# Formation energy, density and mean nearest-neighbour distance of crystals that contain titanium

Calculations with MACE-MPA-0 in MACE gave formation energy, density and mean nearest-neighbour distance for 16 crystals that contain titanium. The results are listed below.

```
crystal      structure  formation energy (eV/atom)  density (g/cm³)  mean nearest-neighbour distance (Å)
TiNbSi4           F222                      -0.563             4.83                                2.568
HfTiN2          P4/nmm                      -1.786             9.79                                2.115
BaSrZrTiO6       F-43m                      -3.307             5.52                                2.185
YTiSO2          P4/mmm                      -2.462             4.55                                2.199
TiTaAl9Mo         Fmm2                      -0.349             5.18                                2.656
TiCu           WC type                       0.108             6.36                                2.703
TiAgRhRu         F-43m                      -0.089             9.78                                2.707
Hf2Ti3N5        I4/mmm                      -1.781             8.96                                2.137
LiTi4CuAg2        P4mm                      -0.050             5.93                                2.748
Ti4CN3            Pmmm                      -1.592             5.29                                2.117
Hf3Ti2O10       I4/mmm                      -3.346             8.49                                2.146
Zr2Ti2Al3Ga       P2/m                      -0.406             5.05                                2.903
TiMoCN             R3m                      -0.780             7.10                                2.123
Ti4Al3Si5           Cm                      -0.485             3.86                                2.562
SrEuTi2O6        I-42m                      -3.298             5.86                                2.108
TiCo3Pt3Mo       P-4m2                      -0.317            13.64                                2.645
```

TiCu has the highest formation energy in the table, 0.108 eV/atom. The lowest formation energy belongs to Hf3Ti2O10, with -3.346 eV/atom. A higher formation energy mostly goes with a larger mean nearest-neighbour distance. HfTiN2 does not follow this. Its formation energy is higher than that of Hf3Ti2O10, -1.786 eV/atom against -3.346 eV/atom. Yet its mean nearest-neighbour distance is smaller: 2.115 Å against 2.146 Å. The mean formation energy is -3.103 eV/atom for the 4 crystals that contain oxygen. It is -0.674 eV/atom for the rest.